This table holds calculated maximum gap near the Fermi level and change in volume per atom for 12 point defects in crystals that contain aluminium. The calculations were done in the unnamed plane-wave code at the r2SCAN level.

| crystal | crystal structure | defect | max. gap near the Fermi level (eV) | change in volume (%) |
|---|---|---|---|---|
| Al2Ru | Fddd | 3.12% Si | 0.27 | -0.211 |
| LaAlO3 | R-3c | Bi-doped, cell of 40 atoms | 3.31 | 7.260 |
| Al6Ge5 | R-3c | Sb-doped, cell of 66 atoms | 0.65 | 0.818 |
| YAlO3 | Pnma | 4.17% P | 3.29 | 4.458 |
| Al2In2AsP3 | Pmm2 | Cd-doped, cell of 32 atoms | 1.74 | 1.329 |
| GaAlAs2 | Pmn2_1 | Ge-doped, cell of 32 atoms | 1.53 | 0.256 |
| AlAgS2 | P3m1 | 5.56% Ge | 0.99 | 0.460 |
| Al3Ga2As5 | R3m | Ge-doped, cell of 30 atoms | 0.86 | 0.988 |
| MgAl2O4 | Cmcm | 4.17% S | 5.37 | 4.532 |
| ZnAl2O4 | spinel | P-doped, cell of 28 atoms | 2.23 | 5.651 |
| AlGaIn2P4 | Pm | 12.5% Si | 1.17 | 1.258 |
| Al4AsP3 | Amm2 | Sn-doped, cell of 48 atoms | 0.69 | 1.620 |

Of the crystals in the table, MgAl2O4 with 4.17% S has the largest maximum gap near the Fermi level (5.37 eV) and Al2Ru with 3.12% Si the smallest (0.27 eV). If one sorts the crystals by maximum gap near the Fermi level, the change in volume per atom mostly increases along with it: a larger maximum gap near the Fermi level tends to come with a larger change in volume per atom. The tendency does not hold for Ge-doped GaAlAs2 and Sn-doped Al4AsP3. With 1.53 eV against 0.69 eV, Ge-doped GaAlAs2 has the larger maximum gap near the Fermi level, but with 0.256 % against 1.620 %, its change in volume per atom is smaller. If we separate the 4 crystals that contain oxygen from the rest, their mean maximum gap near the Fermi level is 3.55 eV, against 0.99 eV for the rest.